Below you'll find effective electron mass and band gap for 11 crystals of three elements. These are calculated values. I used GPAW with local orbitals with LDA. All crystal structures come from an earlier relaxation with r2SCAN+rVV10. The mean atomic mass only depends on the formula. It isn't one of the calculated values.

```
crystal    structure  mean atomic mass (u)  electron mass (mₑ)  band gap (eV)
CdGeO2        P4/nmm                    54                0.52          1.127
B4PN3           Imm2                    15                0.45          1.351
Mg3BeC8         Immm                    15                0.42          2.418
B2PN            Amm2                    17                0.41          0.406
B4P3N           Imm2                    19                0.38          0.350
MgBe3C8         Immm                    12                0.36          1.898
Ge2SeS        Pmc2_1                    64                0.30          0.921
Ge5Sn3Se8         Cm                    84                0.27          0.683
Sn2SeS        Pmc2_1                    87                0.23          0.573
GeSn3Se4      Cmc2_1                    93                0.23          0.665
Pb2TeSe       Pmn2_1                   155                0.14          0.470
```

There is a rough inverse trend. A larger effective electron mass mostly comes with a lower mean atomic mass. It doesn't hold for every pair. CdGeO2 has an effective electron mass of 0.52 mₑ and MgBe3C8 one of 0.36 mₑ. Still, the mean atomic mass of CdGeO2 (54 u) is higher than that of MgBe3C8 (12 u). For effective electron mass, CdGeO2 is at the top with 0.52 mₑ. Pb2TeSe is at the bottom with 0.14 mₑ. I split the table. The 5 crystals that contain selenium average 0.23 mₑ in effective electron mass. The remaining ones average 0.42 mₑ.